So far, 9 crystals of the CsCl type have been calculated with AM05 in VASP 6.6.1, and their lattice parameter a and formation energy are listed in the table.

```
crystal  a (Å)  formation energy (eV/atom)
NaBr      3.70                       −1.45
TiAu      3.21                       −0.32
NbMo      3.19                       −0.13
TiAl      3.16                       −0.28
TaRu      3.13                       −0.24
TiZn      3.10                       −0.21
LiCu      2.91                        0.11
FeRu      2.91                        0.23
CrSi      2.84                       −0.18
```

At 3.70 Å, the lattice parameter a of NaBr is the largest in the set, while CrSi comes lowest with 2.84 Å. Looking across the table, lattice parameter a tends to fall as formation energy rises, although the trend is not strict. Against this trend, NbMo has a higher formation energy than TaRu (−0.13 eV/atom and −0.24 eV/atom), but its lattice parameter a of 3.19 Å is larger than the 3.13 Å of TaRu.